The table lists the maximum atomic spin moments of 7 crystals that contain silicon, as calculated at the LDA level with SIESTA. All structures had been relaxed previously, using PBEsol. The mean atomic mass is not a result of the calculations but follows directly from the chemical formula.

```
crystal,max. spin moment of an atom (μB),mean atomic mass (u)
BaTiIr6Si4 (P6/mmm),0.64,120.9
MnNi2Si (Heusler),3.16,50.1
Ru4SiGe (P-6m2),0.00,84.2
Co8Si7Ge (Cm),0.04,46.3
MnNi2Si (P4_2/mmc),3.17,50.1
CoRuSi2 (P2_1),0.00,54.0
CoNiSi2 (Pmm2),0.00,43.4
```

Within this table, the mean atomic mass shows no recognisable trend with the maximum atomic spin moment. Averaged over the 3 crystals that contain nickel, the maximum atomic spin moment is 2.11 μB. For the remaining crystals, the average is 0.17 μB.